Reading a table of Poisson's ratio, density, longitudinal speed of sound and Debye temperature for crystals that contain palladium

We calculated the Poisson's ratio, density, longitudinal speed of sound and Debye temperature of 16 crystals that contain palladium with PBEsol, running the calculations in the unnamed plane-wave code. The table gathers the results.

```
crystal	structure	Poisson's ratio	density (g/cm³)	longitudinal speed of sound (km/s)	elastic Debye temperature (K)
Na4CuPdF8	P-1	0.3236	3.8	4.0	292.75
Pd3PtSe8	R-3	0.3750	8.2	4.0	222.35
Pd3PtSi4	Pm	0.3200	8.9	5.5	388.69
LaPd5	P6/mmm	0.3389	10.4	4.6	292.03
CaPdBN	P4/nmm	0.2710	5.4	6.5	512.22
MnCo5Pd2	I4/mmm	0.2870	9.8	5.8	463.65
TaNbPd2	Pmma	0.3876	12.5	4.8	273.49
CuPdO2	R-3m	0.3792	7.7	5.6	376.12
V4Pd5	I4/mmm	0.3914	9.8	5.4	317.63
VPdPt	Pmmm	0.3056	13.9	5.4	392.19
InPd3	Cu3Au type	0.3714	11.5	4.5	275.72
Ni3Pd	Cu3Au type	0.3042	10.2	5.9	458.80
PdSe2	Pa-3	0.3885	7.5	4.1	223.64
Pd5Sn	R32	0.3739	11.8	4.7	283.81
VPdPt	Pmmn	0.3053	13.9	5.3	390.85
Zr4PdPt3Ge4	P-43m	0.3198	9.7	5.0	317.82
```

Knowing the density of a crystal in this table tells you little about its Poisson's ratio. The 3 crystals that contain vanadium have a mean density of 12.5 g/cm³. For the others the mean is 9.0 g/cm³.

We cannot tell from these calculations whether all of the crystals can be made. Some of them exist only on paper.